**Effective electron mass, density and minimum direct gap across crystals of three elements**

The following table covers 6 crystals of three elements and gives their effective electron mass, density and minimum direct gap as calculated with PBEsol in GPAW.

\begin{tabular}{lrrr}
\hline
crystal & electron mass (mₑ) & density (g/cm³) & minimum direct gap (eV) \\
\hline
Zr3HfO8 (Cm) & 2.38 & 5.51 & 4.69 \\
HfTi3O8 (C222) & 0.66 & 5.17 & 2.26 \\
In2BrCl (Amm2) & 0.20 & 4.99 & 1.03 \\
GaSnF5 (Immm) & 0.57 & 4.23 & 3.76 \\
Si3CO8 (Cmmm) & 0.53 & 4.10 & 2.09 \\
GaAl3As4 (P-43m) & 0.14 & 4.07 & 1.22 \\
\hline
\end{tabular}

- The density ranges from 4.07 g/cm³ for GaAl3As4 up to 5.51 g/cm³ for Zr3HfO8.
- A larger effective electron mass usually goes with a higher density in this set.
- The trend fails for GaSnF5 against In2BrCl: GaSnF5 leads in effective electron mass (0.57 mₑ against 0.20 mₑ), but its density is lower (4.23 g/cm³ against 4.99 g/cm³).